### Calculated minimum direct gap and effective electron mass for crystals that contain selenium

This entry collects minimum direct gap and effective electron mass of 8 crystals that contain selenium. We calculated everything with r2SCAN, using VASP 6.6.1. All geometries had been relaxed with PBE before this step. Mean atomic mass is worked out from the formula, not computed in the runs. These results don't settle whether each crystal can be made. Some of them exist only on paper.

```
crystal       structure  minimum direct gap (eV)  electron mass (mₑ)  mean atomic mass (u)
MgHg3Ge2Se8          C2                    0.830                 0.1                   100
Cd7Se2S5            R3m                    0.999                 0.1                    79
SnPb4Se5         I4/mmm                    0.355                 0.1                   134
ZrPbSeO2         P4/mmm                    1.481                 0.2                    82
Sn2Pb3Te3Se2       I4mm                    0.362                 0.2                   140
Sr2SeO             R-3m                    2.816                 0.5                    68
NaLaSeO             R3m                    2.575                 0.5                    64
Ge2Se3S              C2                    2.217                 1.0                    69
```

Roughly speaking, mean atomic mass runs against minimum direct gap: a larger minimum direct gap mostly goes with a lower mean atomic mass. Not every pair follows it. For ZrPbSeO2 the minimum direct gap is 1.481 eV and for Cd7Se2S5 it is 0.999 eV, but the mean atomic mass of ZrPbSeO2 (82 u) is higher than that of Cd7Se2S5 (79 u). On average, the minimum direct gap is 2.291 eV for the 3 crystals that contain oxygen and 0.953 eV for the others.